Computed band gaps of crystals of four elements

Using CP2K with optB88-vdW, we computed the band gaps of 6 crystals of four elements. The results are listed in the table. All crystals had first been relaxed with HSE06+D3, and these structures were then used for the calculations. The mean atomic mass followed from the formula and was therefore not one of the calculated results.

```
crystal,structure,band gap (eV),mean atomic mass (u)
H2SeC4N,P2_1/c,2.81,17.88
H4CN2O,Pnma,5.28,7.51
TeH4CN2,Pnma,2.70,21.46
H4SeCN2,Pmc2_1,2.89,15.38
RuC3Br2O3,C2/m,2.32,38.32
H4CSN2,Pmc2_1,3.37,9.51
```

At the top end, the band gap of H4CN2O was 5.28 eV. At the bottom end was RuC3Br2O3, with a band gap of 2.32 eV. When the crystals were sorted by mean atomic mass, they came out in exactly the reverse order to that by band gap.